I calculated the ionisation energy, mean nearest-neighbour distance and band gap of 12 films with (11-20) faces with r2SCAN in VASP, and the results are in the table below.

| crystal | crystal structure | film | ionisation energy (eV) | mean nearest-neighbour distance (Å) | band gap (eV) |
|---|---|---|---|---|---|
| Al2GaAs3(11-20) | P3m1 | 10.1 Å | 5.5 | 2.437 | 1.1 |
| ScAlN2(11-20) | P3m1 | 10.0 Å | 4.4 | 1.904 | 2.6 |
| NaLuS2(11-20) | R-3m | 7.7 Å | 5.3 | 2.619 | 3.0 |
| Zn2CdSe3(11-20) | P3m1 | 8.2 Å | 6.0 | 2.442 | 2.1 |
| GaAs(11-20) | wurtzite | 6.1 Å | 5.6 | 2.432 | 1.1 |
| AlGa2Sb2As(11-20) | P3m1 | 6.4 Å | 5.1 | 2.551 | 0.4 |
| CaCN2(11-20) | R-3m | 7.4 Å | 4.7 | 1.514 | 3.4 |
| CaCd2P2(11-20) | P-3m1 | 8.5 Å | 4.5 | 2.659 | 1.1 |
| AlBN2(11-20) | R3m | 8.5 Å | 5.2 | 1.591 | 3.0 |
| KSn2AsBr2(11-20) | P-6m2 | 8.3 Å | 4.3 | 2.929 | 0.8 |
| MgZnSeS(11-20) | P3m1 | 10.0 Å | 6.3 | 2.378 | 3.1 |
| CdHgSeS(11-20) | P3m1 | 4.2 Å | 6.0 | 2.494 | 2.1 |

The mean nearest-neighbour distance ranges from 1.514 Å for CaCN2(11-20) to 2.929 Å for KSn2AsBr2(11-20). Looking down the columns, the crystals with the larger band gap usually have the smaller mean nearest-neighbour distance. Compare NaLuS2(11-20) and GaAs(11-20): the band gap is larger for NaLuS2(11-20) (3.0 eV, against 1.1 eV), but the mean nearest-neighbour distance is larger (2.619 Å, against 2.432 Å).